**A table of density of states near the Fermi level and defect formation energy for boron interstitials**

The density of states near the Fermi level and defect formation energy shown for these 14 boron interstitials are calculated values, obtained with r2SCAN in VASP 6.6.1.

```
crystal	crystal structure	defect	DOS within 0.4 eV of the Fermi level (states/eV per atom)	defect formation energy (eV)
Zr4HfTiSi4	P4/m	B interstitial, cell of 31 atoms	0.63	-0.80
InC	rock salt	B interstitial, cell of 33 atoms	0.48	-0.35
Ta4Co3	P6/mmm	B interstitial, cell of 29 atoms	0.84	0.31
HfTiMo2N2	Pm	B interstitial, cell of 25 atoms	0.44	0.59
Ni	fcc	B interstitial, cell of 28 atoms	1.19	0.66
MgAl2	Cmmm	B interstitial, cell of 37 atoms	0.36	0.91
ScTi2Pt9	P4/mmm	B interstitial, cell of 25 atoms	0.70	1.03
ZrMo2	cubic Laves	B interstitial, cell of 25 atoms	0.60	1.31
ThAlRh	P-62m	B interstitial, cell of 28 atoms	0.57	1.32
SiP2	Pa-3	B interstitial, cell of 25 atoms	0.09	1.55
ZrSi2	Cmcm	B interstitial, cell of 31 atoms	0.35	2.61
AlPt	P2_13	B interstitial, cell of 33 atoms	0.18	2.82
Ba2NaTa3O9	P-3m1	B interstitial, cell of 31 atoms	0.18	3.93
ZrB2	P6/mmm	B interstitial, cell of 25 atoms	0.15	6.32
```

No other crystal in the table reaches the defect formation energy of the B interstitial in ZrB2, 6.32 eV, and none falls below that of the B interstitial in Zr4HfTiSi4, −0.80 eV. A higher density of states near the Fermi level generally goes with a lower defect formation energy here, although individual crystals may not follow it. One pair that goes against it is the B interstitial in ScTi2Pt9 and the B interstitial in InC. Although the B interstitial in ScTi2Pt9 has the higher density of states near the Fermi level, 0.70 states/eV per atom compared with 0.48 states/eV per atom, its defect formation energy of 1.03 eV is higher than the −0.35 eV of the B interstitial in InC. Averaged over the 3 crystals that contain titanium, the defect formation energy comes to 0.27 eV. For the others it is 1.94 eV. The defect energies are for neutral defects, with atoms exchanged with the pure elements.